# Data set on crystals that contain lanthanum: formation energy, density of states near the Fermi level and volume per atom

This section reports the formation energy, density of states near the Fermi level and volume per atom of 9 crystals that contain lanthanum. The values were calculated with the unnamed code, using r2SCAN. The column of mean atomic mass is given for reference and follows from the formula alone.

```
crystal             formation energy (eV/atom)  DOS within 0.2 eV of the Fermi level (states/eV per atom)  mean atomic mass (u)  volume per atom (Å³)
La2Pb (P6_3/mmc)                         −0.61                                                        1.6                 161.7                 33.11
LaZnPt2 (P4/mmm)                         −0.77                                                        0.4                 148.6                 19.22
LaY (P3m1)                                0.01                                                        1.5                 113.9                 35.17
LaCu5 (P6/mmm)                           −0.14                                                        0.6                  76.1                 15.55
LaAl3Cu (I4mm)                           −0.52                                                        0.3                  56.7                 19.60
LaNiBN (P4/nmm)                          −1.04                                                        0.4                  55.6                 12.98
La2TiRuO6 (P4/mmm)                       −2.93                                                        0.3                  52.3                 12.31
LaLuTi2O6 (I-42m)                        −3.39                                                        0.6                  50.6                 11.66
CaLaMg4 (F-43m)                          −0.14                                                        0.6                  46.0                 28.29
```

The volumes per atom roughly follow the formation energies, with the larger volumes per atom found mostly among the crystals of higher formation energy. A counterexample is LaCu5, whose formation energy (−0.14 eV/atom) is higher than that of La2Pb (−0.61 eV/atom) but whose volume per atom (15.55 Å³) is smaller than the value for La2Pb (33.11 Å³). The formation energies range from −3.39 eV/atom for LaLuTi2O6 to 0.01 eV/atom for LaY.